Table: change in volume per atom and distance to the site's neighbours of point defects in crystals that contain sulfur

For 11 point defects in crystals that contain sulfur, the change in volume per atom and distance to the site's neighbours were calculated with CHGNet 0.3.0 in the chgnet package. The results are given below.

| crystal | crystal structure | defect | change in volume (%) | mean distance to neighbours (Å) |
|---|---|---|---|---|
| Cu2ZnSnS4 | I-4 | Co-doped, cell of 40 atoms | -2.27 | 2.23 |
| ZnAl2S4 | I-4 | 25% Ge | 0.47 | 2.31 |
| CdHgS2 | Cm | 25% Mn, +0.8% biaxial strain in the (10-10) plane | -1.93 | 2.42 |
| In2S3 | R-3c | Ga-doped, cell of 30 atoms | -1.81 | 2.50 |
| Zn3SeS2 | Cm | 12.5% Sb | 2.82 | 2.56 |
| Mg8SeS7 | P3m1 | 4.76% P | 0.29 | 2.56 |
| Cu2SnS3 | Cc | 25% Hg | 7.44 | 2.60 |
| Li2S | antifluorite | 5% Cl | 1.22 | 2.63 |
| Mg2Zn2SeS3 | P3m1 | 8.33% Sb, +1.6% biaxial strain in the (0001) plane | 0.79 | 2.64 |
| Cd2TeS | P3m1 | 16.7% Sb, +3% biaxial strain in the (0001) plane | 1.51 | 2.80 |
| AlGaCu2S4 | I-42m | Cl-doped, cell of 32 atoms | 2.08 | 2.81 |

Ranked by distance to the site's neighbours, the crystals largely follow the same ranking in change in volume per atom, but the match is not exact. One exception is Mg2Zn2SeS3 with 8.33% Sb compared with Zn3SeS2 with 12.5% Sb. Its distance to the site's neighbours of 2.64 Å exceeds the 2.56 Å of Zn3SeS2 with 12.5% Sb, while its change in volume per atom of 0.79 % is smaller than the 2.82 % of Zn3SeS2 with 12.5% Sb. Across the table, Cl-doped AlGaCu2S4 is at the top end of the distance to the site's neighbours range with 2.81 Å, and Co-doped Cu2ZnSnS4 is at the bottom end with 2.23 Å. The 4 crystals that contain zinc have a mean distance to the site's neighbours of 2.44 Å, against 2.62 Å for the others.